### Point defects in crystals that contain antimony, calculated defect formation energy and density of states near the Fermi level

Each row gives the defect formation energy and density of states near the Fermi level of one of 7 point defects in crystals that contain antimony, as calculated with PBEsol in VASP.

| crystal | crystal structure | defect | defect formation energy (eV) | DOS within 0.4 eV of the Fermi level (states/eV per atom) |
|---|---|---|---|---|
| ZnFe2HgSb4 | P-3m1 | Zn-on-Hg antisite, cell of 48 atoms | -0.149 | 0.8 |
| GeSb2Te4 | R-3m | Te interstitial, cell of 29 atoms | 1.976 | 0.5 |
| NiCuSb2 | P-3m1 | Cu-on-Ni antisite, cell of 36 atoms | 0.775 | 0.4 |
| TiSb2 | I4/mcm | H interstitial, cell of 25 atoms | 0.854 | 0.4 |
| SrPtSb | P-6m2 | Sb-on-Pt antisite, +0.75% biaxial strain in the (0001) plane, cell of 24 atoms | 1.122 | 0.4 |
| AlBSb2 | R3m | B-on-Al antisite, cell of 28 atoms | 0.756 | 0.1 |
| SrAg4SbAs | R3m | Sr vacancy, cell of 27 atoms | 3.296 | 0.2 |

Sorting by density of states near the Fermi level gives no recognisable order in defect formation energy. Density of states near the Fermi level ranges from 0.1 states/eV per atom for the B-on-Al antisite in AlBSb2 to 0.8 states/eV per atom for the Zn-on-Hg antisite in ZnFe2HgSb4. The energies are for neutral defects, with the pure elements as the source and sink of atoms.